Calculated band gap on the k-point mesh, volume per atom, maximum atomic spin moment and formation energy of crystals that contain chromium

This table contains 9 crystals that contain chromium. Their band gap on the k-point mesh, volume per atom, maximum atomic spin moment and formation energy were not taken from experiment but calculated with PBE+U in VASP 6.6.1. Zero stands for any gap under 0.1 eV.

| crystal | gap on the k-point mesh (eV) | volume per atom (Å³) | max. spin moment of an atom (μB) | formation energy (eV/atom) |
|---|---|---|---|---|
| K6Cr2O7 (P2_1/c) | 2.3 | 19.23 | 1.9 | -1.93 |
| KMn4Cr3O12 (Im-3) | 0.0 | 10.45 | 3.7 | -1.94 |
| Mn2CrFe3O8 (R-3m) | 1.6 | 11.43 | 4.5 | -1.96 |
| HfMn2CrO6 (Pmm2) | 1.0 | 13.05 | 4.6 | -2.38 |
| Ba2CrOsO6 (Fm-3m) | 0.5 | 13.15 | 2.8 | -2.46 |
| Ba5Cr4CoO14 (P-3m1) | 0.0 | 14.55 | 2.9 | -2.55 |
| BaSrCrO4 (Pna2_1) | 1.9 | 16.98 | 2.0 | -2.75 |
| Sr2Cr2SiO7 (P2_1) | 2.5 | 13.77 | 2.9 | -2.87 |
| K2Ti7Cr2O19 (C2/m) | 0.6 | 12.23 | 2.2 | -2.97 |

In general, a larger maximum atomic spin moment goes with a smaller volume per atom in this table, although the relation does not hold for every pair. An exception to this tendency is Ba5Cr4CoO14: its maximum atomic spin moment is larger than that of K2Ti7Cr2O19 (2.9 μB against 2.2 μB), yet its volume per atom is larger (14.55 Å³ against 12.23 Å³). A further exception is found for HfMn2CrO6 and KMn4Cr3O12: the maximum atomic spin moment of HfMn2CrO6 is larger (4.6 μB against 3.7 μB), yet its volume per atom is larger (13.05 Å³ against 10.45 Å³). Among the listed crystals, the maximum atomic spin moment of HfMn2CrO6 is largest and that of K6Cr2O7 is smallest, with 4.6 μB and 1.9 μB respectively.